**Calculated mean nearest-neighbour distance and formation energy of crystals of space group P-62m**

This table contains 9 crystals of space group P-62m. Their mean nearest-neighbour distance and formation energy were computed with PBE in VASP 6.6.1. The column of mean atomic mass is taken from the formulae and does not depend on the calculations.

| crystal | mean nearest-neighbour distance (Å) | formation energy (eV/atom) | mean atomic mass (u) |
|---|---|---|---|
| Ti12Si4BC | 2.48 | -0.665 | 39.4 |
| Mn2P | 2.32 | -0.544 | 46.9 |
| ZrNiP | 2.47 | -1.072 | 60.3 |
| CoMoSi | 2.38 | -0.428 | 61.0 |
| VPdSi | 2.46 | -0.472 | 61.8 |
| LiLaNi | 2.81 | -0.175 | 68.2 |
| ZrNiSn | 2.65 | -0.531 | 89.5 |
| TiReGe | 2.57 | -0.450 | 102.2 |
| La10Si3Ge3 | 3.12 | -0.633 | 105.7 |

The largest mean nearest-neighbour distance in the table is found for La10Si3Ge3 (3.12 Å), the smallest for Mn2P (2.32 Å). A larger mean nearest-neighbour distance is in general accompanied by a higher mean atomic mass. The tendency is not followed by Ti12Si4BC and CoMoSi. Although the mean nearest-neighbour distance of Ti12Si4BC is larger (2.48 Å against 2.38 Å), its mean atomic mass is lower than that of CoMoSi (39.4 u against 61.0 u).